### Computed distance to the site's neighbours and maximum atomic spin moment for point defects in crystals that contain aluminium

For 19 point defects in crystals that contain aluminium, the distance to the site's neighbours and maximum atomic spin moment were calculated with PBE. The calculations were performed with VASP 6.6.1, and the results are collected in the table.

```
crystal,crystal structure,defect,mean distance to neighbours (Å),max. spin moment of an atom (μB)
Ti4Al11Ni,P4mm,9.09% Si,2.789,0.00
Al5GaN6,R3,"Mg-doped, cell of 48 atoms",2.047,0.08
Sc3Al2InN6,P3m1,"Hg-doped, cell of 36 atoms",2.277,0.10
AlCo,P4/mmm,"In-doped, −2% biaxial strain in the (001) plane, cell of 32 atoms",2.534,0.12
ScAlGa2O6,R3,"Hg-doped, cell of 40 atoms",2.298,0.12
Al3InO6,R3,"Hg-doped, cell of 40 atoms",2.279,0.15
ScAlN2,P3m1,"S-doped, cell of 36 atoms",2.417,0.17
AlGa2N3,P3m1,"Hg-doped, cell of 24 atoms",2.222,0.21
AlN,wurtzite,"Si-doped, cell of 36 atoms",2.272,0.21
Al2P3H3O9,P6_3/m,"Cl-doped, cell of 34 atoms",2.331,0.28
ScAl2BiO6,R3,"Ge-doped, cell of 40 atoms",2.179,0.29
Al3GaO6,R3,"Ge-doped, cell of 40 atoms",2.103,0.33
AlGaO3,Cm,8.33% N,1.924,0.56
Mn2AlB2,Cmmm,"Br-doped, cell of 25 atoms",2.213,0.57
ScAlO3,Cm,16.7% Ti,1.889,0.62
Al4CoNi3,Fmmm,6.25% Cd,2.620,0.67
Ti3Cr3Al2C4,P3m1,16.7% Nb,2.228,1.49
Mn2Al5,P4/mbm,25% Zn,2.780,2.05
DyAl2,cubic Laves,25% Hg,2.844,4.58
```

Of the crystals listed, DyAl2 with 25% Hg has the largest maximum atomic spin moment (4.58 μB) and Ti4Al11Ni with 9.09% Si the smallest maximum atomic spin moment (0.00 μB). For the crystals in the table, the distance to the site's neighbours gives no clear indication of the maximum atomic spin moment. Although the distances to the site's neighbours of Ti4Al11Ni with 9.09% Si and Mn2Al5 with 25% Zn are almost equal, at 2.789 Å and 2.780 Å, their maximum atomic spin moments are clearly different, at 0.00 μB and 2.05 μB.